## Data set of crystals of space group P3m1 that contain sulfur: band gap and maximum zone-centre phonon frequency without LO shift

For 9 crystals of space group P3m1 that contain sulfur we calculated the band gap and maximum zone-centre phonon frequency without LO shift with PBE, using CP2K, and collected the results in the table below.

```
crystal    band gap (eV)  max. phonon at Γ, no LO shift (cm⁻¹)
BaHfS3             1.495                                   359
SrHfS3             1.344                                   348
CdZnS2             1.244                                   309
CaHfS3             1.195                                   349
CdHgS2             0.153                                   272
CdHgTeS            0.000                                   237
ZnHgTeS            0.000                                   290
Cd2HgTe2S          0.000                                   243
ZnHg2SeS2          0.000                                   275
```

BaHfS3 has the highest maximum zone-centre phonon frequency without LO shift in the table, at 359 cm⁻¹. The lowest maximum zone-centre phonon frequency without LO shift belongs to CdHgTeS, at 237 cm⁻¹. As a rule, the band gap is larger where the maximum zone-centre phonon frequency without LO shift is higher. This is a tendency, not a strict law. ZnHgTeS and CdHgS2 are an example where the tendency fails: the maximum zone-centre phonon frequency without LO shift of ZnHgTeS is higher (290 cm⁻¹ against 272 cm⁻¹), and still its band gap, 0.000 eV, is smaller than the 0.153 eV found for CdHgS2.